## Computed minimum direct gaps across crystals of space group Pm that contain nitrogen

For 9 crystals of space group Pm that contain nitrogen, I calculated minimum direct gaps with PBE in Quantum ESPRESSO 7.5, and the table collects them. Before these runs, all structures were relaxed with PBEsol. Keep in mind that the mean atomic mass is simply worked out from the formula.

```
crystal     mean atomic mass (u)  minimum direct gap (eV)
YAlN2                       36.0                    1.040
YInN2                       57.9                    1.155
La8Se3S3N4                  83.4                    1.551
Al2GaInN4                   36.8                    1.674
Zr3Si3N8                    33.6                    2.066
Si3Ge2SnN8                  32.9                    2.553
SiGe5N8                     35.9                    2.576
Al2GaN3                     27.6                    3.166
Si5GeN8                     23.2                    4.254
```

Of all entries, Si5GeN8 shows the largest minimum direct gap, 4.254 eV, and YAlN2 the smallest, 1.040 eV. By and large, the mean atomic mass is lower for crystals whose minimum direct gap is larger. An exception shows up with La8Se3S3N4, whose minimum direct gap of 1.551 eV is larger than that of YAlN2 (1.040 eV). Its mean atomic mass, 83.4 u, is nonetheless higher than the 36.0 u of YAlN2. Splitting the table, the 3 crystals that contain germanium average 3.128 eV in minimum direct gap, and the others 1.775 eV.